For 11 crystals of two elements we calculated the volume per atom and density with BLYP in GPAW, and the results are gathered in the table below. Unlike the other columns, the mean atomic mass comes straight from the formula rather than from the calculations.

```
crystal	structure	mean atomic mass (u)	volume per atom (Å³)	density (g/cm³)
GaF	zinc blende	44.4	23.2	3.2
NbB2	P6/mmm	38.2	9.5	6.7
GaAs	Pmm2	72.3	22.3	5.4
NbRh	P4/mmm	97.9	16.6	9.8
ScGe	Cmcm	58.8	20.1	4.8
CaCl2	rutile	37.0	30.2	2.0
GaP	wurtzite	50.3	22.3	3.8
Cu2O	Pn-3m	47.7	13.8	5.7
NbC	rock salt	52.5	11.6	7.5
GaSb	zinc blende	95.7	31.9	5.0
WC	WC type	97.9	10.8	15.0
```

As a rule of thumb for this table, a higher density goes along with a smaller volume per atom, though not in every case. One exception to this is NbRh, which has a higher density than NbB2 (9.8 g/cm³ against 6.7 g/cm³), yet its volume per atom of 16.6 Å³ is larger than the 9.5 Å³ of NbB2. NbRh ends up denser than NbB2 even though its volume per atom is larger. The explanation lies in the mean atomic mass, 97.9 u for NbRh against 38.2 u for NbB2, because density is that mass divided by the volume per atom. The volume per atom ranges from 9.5 Å³ for NbB2 up to 31.9 Å³ for GaSb. Averaged over the 3 crystals that contain niobium, the volume per atom is 12.6 Å³, compared with 21.8 Å³ for the rest.